# Computed electron affinity, band gap, ionisation energy and mean nearest-neighbour distance for films that contain zinc

The table brings together 14 films that contain zinc and their electron affinity, band gap, ionisation energy and mean nearest-neighbour distance, every figure the result of a calculation with PBEsol, run in GPAW 26.7.0.

| crystal | crystal structure | film | electron affinity (eV) | band gap (eV) | ionisation energy (eV) | mean nearest-neighbour distance (Å) |
|---|---|---|---|---|---|---|
| KZnP(11-20) | P6_3/mmc | 4.0 Å | 1.75 | 1.422 | 3.2 | 2.5349 |
| BaZn2P2(101) | I4/mmm | 3.8 Å | 3.43 | 0.684 | 4.1 | 2.4817 |
| BaZn2As2(101) | – | 8 Å, As at the surface | 3.90 | 0.572 | 4.5 | 2.6369 |
| Mg2ZnO3(001) | I4/mmm | 12.7 Å | 2.32 | 2.199 | 4.5 | 2.0991 |
| Mg2ZnSnO4(110) | – | 8 Å, Sn at the surface | 2.81 | 1.838 | 4.7 | 2.1043 |
| ZnSnSb2(110) | I-42d | 4.5 Å | 4.32 | 0.488 | 4.8 | 2.6498 |
| ZnCdHgTe3(11-20) | P3m1 | 9.0 Å | 3.93 | 1.201 | 5.1 | 2.6778 |
| ZnHgTeSe(11-20) | R3m | 6.4 Å | 4.07 | 1.209 | 5.3 | 2.5303 |
| Zn3SeS2(100) | Imm2 | 7.7 Å | 3.66 | 2.273 | 5.9 | 2.2905 |
| ZnCdSe2(010) | Cm | 4.1 Å | 3.58 | 2.382 | 6.0 | 2.4178 |
| MgZn2S3(11-20) | P3m1 | 5.8 Å | 3.37 | 2.643 | 6.0 | 2.2890 |
| Zn2CdHgS4(010) | Cm | 7.9 Å | 4.22 | 1.802 | 6.0 | 2.3283 |
| Zn3HgS4(010) | Cm | 5.8 Å | 3.92 | 2.153 | 6.1 | 2.2962 |
| ZnHgS2(11-20) | P3m1 | 3.9 Å | 3.87 | 2.220 | 6.1 | 2.2967 |

As a loose trend, the mean nearest-neighbour distance is smaller in those crystals whose band gap is larger. The comparison of ZnCdSe2(010) with Mg2ZnSnO4(110) goes against the trend. With 2.382 eV to 1.838 eV, ZnCdSe2(010) has the larger band gap, but with 2.4178 Å to 2.1043 Å, its mean nearest-neighbour distance is the larger of the two. ZnCdHgTe3(11-20) has the largest mean nearest-neighbour distance in the table, 2.6778 Å, and Mg2ZnO3(001) the smallest mean nearest-neighbour distance, 2.0991 Å.